### Crystals of space group Imm2 that contain phosphorus: computed Young's modulus, lattice parameter a, bulk modulus and minimum optical phonon frequency

The table lists 16 crystals of space group Imm2 that contain phosphorus. For each, it gives the Young's modulus, lattice parameter a, bulk modulus and minimum optical phonon frequency. The values were calculated with PET-OMat-S in UPET 0.3.1.

| crystal | Young's modulus (GPa) | a (Å) | bulk modulus (GPa) | min. optical phonon at Γ (cm⁻¹) |
|---|---|---|---|---|
| In3SbAsP | 58.6 | 4.4287 | 46.20 | 41.2 |
| In3SbP2 | 67.2 | 4.3623 | 48.59 | 48.9 |
| Ga3BiSbP | 70.3 | 4.2705 | 47.14 | 42.3 |
| GaIn2SbP2 | 77.4 | 4.2770 | 53.30 | 60.4 |
| In7As2P3N2 | 81.2 | 4.0736 | 65.24 | 35.5 |
| AlGa2Sb2P | 81.4 | 4.2201 | 53.24 | 53.9 |
| In5AsP3N | 82.6 | 4.1171 | 62.80 | 45.6 |
| Ga7Sb4P3 | 83.3 | 4.1774 | 54.49 | 39.1 |
| GaIn4P5 | 85.1 | 4.1434 | 61.07 | 55.9 |
| Al7As6P | 102.0 | 4.0297 | 69.35 | 59.6 |
| AlGa4AsP4 | 115.9 | 3.9260 | 73.46 | 68.1 |
| AlGa2P3 | 121.0 | 3.8946 | 77.18 | 100.6 |
| Al5AsP3N | 124.4 | 3.7853 | 89.88 | 81.8 |
| Ga5AsP3N | 128.0 | 3.8004 | 81.96 | 65.5 |
| TaNb2P3 | 276.6 | 3.3512 | 189.75 | 64.3 |
| B7As2P3N2 | 292.5 | 3.1045 | 170.07 | 69.1 |

We saw a tendency in the table. Where the minimum optical phonon frequency was higher, the Young's modulus was mostly higher too. The tendency failed for In3SbP2 and Ga7Sb4P3. In3SbP2 had a higher minimum optical phonon frequency (48.9 cm⁻¹ against 39.1 cm⁻¹). But its Young's modulus of 67.2 GPa was lower than the 83.3 GPa of Ga7Sb4P3. GaIn2SbP2 and In5AsP3N also broke the trend. The minimum optical phonon frequency of GaIn2SbP2 was 60.4 cm⁻¹, and that of In5AsP3N was 45.6 cm⁻¹. So GaIn2SbP2 had the higher minimum optical phonon frequency. Even so, its Young's modulus of 77.4 GPa was lower than the 82.6 GPa of In5AsP3N.

A calculation of this kind says nothing on whether a crystal can be made. Some of these are known only on paper.